Band gaps for crystals of space group C2/m

Calculations with rSCAN in GPAW 26.7.0 provided the band gaps for the 15 crystals of space group C2/m in the following table. Geometries come from an earlier relaxation with r2SCAN. Mean atomic masses were obtained from the formulas, not from the calculations. Some of these crystals exist only on paper, and calculations like these cannot tell which of them can be made.

```
crystal     mean atomic mass (u)  band gap (eV)
ScGa2In3N6                 51.08          1.460
HfTaC2                     95.87          0.000
LaSc4InN6                  43.13          1.261
ZrHfSn2S8                  63.63          0.692
ScInCu2O4                  43.86          1.498
IrTe2                     149.14          0.000
AgPSe2                     74.20          0.217
Y3ScGa2N6                  44.60          1.323
IrSe2                     116.72          0.000
NaPSe2                     52.98          0.706
Sc3In2N5                   43.45          1.804
NaN3                       16.25          4.440
YSc4InN6                   38.97          1.188
Ta2Se5                    108.11          0.000
LiPSe2                     48.96          0.198
```

Where the band gap is larger, the mean atomic mass is in most cases lower. Compared with YSc4InN6, ScGa2In3N6 has the larger band gap (1.460 eV against 1.188 eV), but its mean atomic mass, 51.08 u, is higher than the 38.97 u of YSc4InN6. Taking only the 6 crystals that contain nitrogen, the mean band gap comes to 1.913 eV. The remaining crystals give 0.368 eV.